**Table of density, formation energy and volume per atom for crystals of three elements**

This page collects the calculated density, formation energy and volume per atom of 17 crystals of three elements, obtained with r2SCAN in the unnamed code. Mean atomic masses come from the formulas, not from the calculations.

```
crystal             density (g/cm³)  mean atomic mass (u)  formation energy (eV/atom)  volume per atom (Å³)
Bi5SbAs6 (Cm)                   7.6                 134.7                       0.063                29.296
Ga3InP4 (Pm-3m)                 5.2                  56.0                      -0.007                17.876
GeSb2Se4 (I-4m2)                5.7                  90.3                      -0.141                26.114
Lu3Sc5Te (P-62m)                6.2                  97.5                      -0.331                25.911
InAuS3 (C2/c)                   6.1                  81.6                      -0.352                22.230
CdHgS2 (P-4m2)                  6.1                  94.3                      -0.524                25.708
Cd6TeSe5 (P3m1)                 5.5                  99.7                      -0.719                29.877
TiTaC2 (I4_1/amd)               9.9                  63.2                      -0.967                10.642
La3Pt3Bi4 (I-43d)              11.4                 183.8                      -1.025                26.753
Zr3Te2S (R32)                   7.0                  93.5                      -1.209                22.240
MnCuO2 (I4_122)                 5.5                  37.6                      -1.285                11.264
MnNi6O8 (Fm-3m)                 6.1                  35.7                      -1.288                 9.667
YAlN2 (P3m1)                    4.2                  36.0                      -1.433                14.165
Ca2Cr2O5 (Pbam)                 4.2                  29.3                      -2.676                11.634
TiSi3O8 (Immm)                  4.3                  21.7                      -2.913                 8.451
Li2TiF6 (P4_2/mnm)              3.1                  19.5                      -3.510                10.538
SrHfO3 (Pnma)                   7.6                  62.8                      -3.654                13.652
```

Of all entries, La3Pt3Bi4 has the highest density (11.4 g/cm³) and Li2TiF6 the lowest density (3.1 g/cm³). Crystals with a higher density mostly have a higher mean atomic mass as well.

One exception is SrHfO3 compared with Cd6TeSe5: a higher density (7.6 g/cm³ against 5.5 g/cm³), but a lower mean atomic mass (62.8 u against 99.7 u). Although the atoms of Cd6TeSe5 are heavier, its volume per atom of 29.877 Å³ against 13.652 Å³ for SrHfO3 more than makes up for it, so Cd6TeSe5 is the less dense of the two.